**Calculated band gap and maximum atomic spin moment of crystals of three elements**

Using VASP 6.6.1, we computed the band gap and maximum atomic spin moment of 20 crystals of three elements at the PBEsol+U level. The results are listed in the table. Prior to these calculations, the crystal structures were relaxed with PBEsol.

| crystal | band gap (eV) | max. spin moment of an atom (μB) |
|---|---|---|
| NaCrO2 (C2/m) | 2.7 | 2.93 |
| GdGa3O6 (R3) | 2.7 | 6.85 |
| Li2CoCl4 (Cmmm) | 2.5 | 2.70 |
| NiWO4 (P2/c) | 2.4 | 1.79 |
| In2NiF4 (I4/mmm) | 2.1 | 1.84 |
| MnGa2S4 (I-4) | 1.9 | 4.47 |
| TiVO4 (Pmc2_1) | 1.0 | 1.07 |
| HfVO4 (P-4m2) | 0.5 | 1.08 |
| CoCuF8 (C2) | 0.4 | 2.80 |
| NbVO4 (Pmma) | 0.3 | 1.72 |
| EuGa3Pt (I4mm) | 0.0 | 6.70 |
| TiRuO4 (Cmmm) | 0.0 | 0.80 |
| Fe2PO5 (I4_1/amd) | 0.0 | 4.04 |
| CdNi2O4 (spinel) | 0.0 | 1.35 |
| EuAl3Pt (I4mm) | 0.0 | 6.70 |
| Fe2PS5 (Imma) | 0.0 | 3.16 |
| CuIrF8 (Imm2) | 0.0 | 1.18 |
| NbRuO4 (I-4m2) | 0.0 | 0.18 |
| ErYCu2 (Heusler) | 0.0 | 2.97 |
| HoRu2Ge2 (I4/mmm) | 0.0 | 3.98 |

The band gap does not follow the maximum atomic spin moment in any clear way across the table. For the 3 crystals that contain gallium, we obtain a mean maximum atomic spin moment of 6.01 μB, while the rest average 2.37 μB.